# Computed values of densities of states near the Fermi level: crystals that contain bismuth

Calculations with LDA in FLEUR gave the densities of states near the Fermi level shown here for 13 crystals that contain bismuth. All structures had been relaxed with PBE before these calculations. Mean atomic masses are taken from the formulas, not from the calculations.

| crystal | mean atomic mass (u) | DOS within 0.2 eV of the Fermi level (states/eV per atom) |
|---|---|---|
| AlAg6Bi (Pmm2) | 110 | 0.29 |
| Au5Bi (R32) | 199 | 0.26 |
| MgZr2TiBi2 (Immm) | 112 | 0.68 |
| CuBi (NiAs type) | 136 | 0.42 |
| PbBi (C2/m) | 208 | 0.55 |
| BaRu2Bi2 (I4/mmm) | 151 | 0.41 |
| LiBiSe3 (R-3c) | 91 | 0.61 |
| InBi (NiAs type) | 162 | 0.65 |
| CuAuSnBi (P3m1) | 147 | 0.45 |
| Ba2InBi (Amm2) | 150 | 0.65 |
| SnPbBi2 (P3m1) | 186 | 0.30 |
| BiSbTe2O2 (Cmmm) | 103 | 0.37 |
| Ca4Ag2PbBi (R-3m) | 99 | 0.29 |

The data give no consistent trend of mean atomic mass with density of states near the Fermi level. The highest density of states near the Fermi level in the table belongs to MgZr2TiBi2 (0.68 states/eV per atom), the lowest density of states near the Fermi level to Au5Bi (0.26 states/eV per atom).